Below are 11 crystals of four elements. For each, the bulk modulus and refractive index are given. The values come from PBEsol calculations in VASP 6.6.1. Not every crystal here has been made. Calculations of this kind cannot tell which ones can be.

```
crystal             bulk modulus (GPa)  long-wavelength refractive index
K3NaSe2O6 (P-3)                   29.9                             1.665
Cs2IBrO6 (Cm)                     20.6                             1.827
Ba2AuClO2 (R-3m)                  47.1                             1.946
Cs2TeBr5Cl (I4mm)                 11.3                             2.017
Ba2AlSbO6 (Fm-3m)                162.2                             2.130
K2TaPO6 (Fm-3m)                  220.3                             2.216
Sr2HfTiO6 (Amm2)                 152.4                             2.218
LuYV2O8 (I-4)                    157.7                             2.286
Mg2Zn3CdS6 (P31m)                 66.9                             2.317
Sr3HfTi2O9 (P-3m1)               179.9                             2.361
BaTi2PbO6 (Fm-3m)                184.2                             2.779
```

The bulk modulus ranges from 11.3 GPa for Cs2TeBr5Cl to 220.3 GPa for K2TaPO6. There is a positive tendency. Where the bulk modulus is higher, the refractive index is mostly higher too. An exception: Ba2AlSbO6 has a higher bulk modulus than Mg2Zn3CdS6 (162.2 GPa against 66.9 GPa). Its refractive index is lower all the same (2.130 against 2.317). K3NaSe2O6 and Cs2TeBr5Cl form a further exception. With 29.9 GPa, K3NaSe2O6 has a higher bulk modulus than Cs2TeBr5Cl with 11.3 GPa. But the refractive index of K3NaSe2O6 is lower: 1.665 for K3NaSe2O6, 2.017 for Cs2TeBr5Cl. The mean bulk modulus is 172.2 GPa for the 3 crystals that contain titanium, and 89.5 GPa for the rest.